Crystals that contain nickel: maximum atomic spin moments

For 8 crystals that contain nickel, the maximum atomic spin moments were computed with PBE, using Quantum ESPRESSO 7.5. The results are given in the table. Unlike the other columns, the mean atomic mass follows from the chemical formula and needs no calculation.

```
crystal       structure  max. spin moment of an atom (μB)  mean atomic mass (u)
MnFeCoNi5        P4/mmm                             2.954                    58
AlNi6Ge          P4/mmm                             0.206                    56
Ni4Pd              Immm                             0.757                    68
Fe2CoNiPt3Rh         Pm                             3.120                   115
MgCdNi4O8         I-4m2                             0.753                    36
NiCuO2           P4/mmm                             1.364                    39
Fe8Co5Ni3          P2/m                             2.799                    57
MnFe2Ni2           I4mm                             2.409                    57
```

The maximum atomic spin moment ranges from 0.206 μB for AlNi6Ge to 3.120 μB for Fe2CoNiPt3Rh. Crystals with a larger maximum atomic spin moment mostly have a higher mean atomic mass as well, though this is a tendency and not a strict rule. Fe8Co5Ni3 and Ni4Pd go against this trend. Fe8Co5Ni3 has the larger maximum atomic spin moment of the two (2.799 μB against 0.757 μB), yet its mean atomic mass (57 u) is lower than that of Ni4Pd (68 u). Compare Ni4Pd and MgCdNi4O8. Their maximum atomic spin moments are almost equal, 0.757 μB and 0.753 μB, while the mean atomic mass is 68 u for Ni4Pd and 36 u for MgCdNi4O8.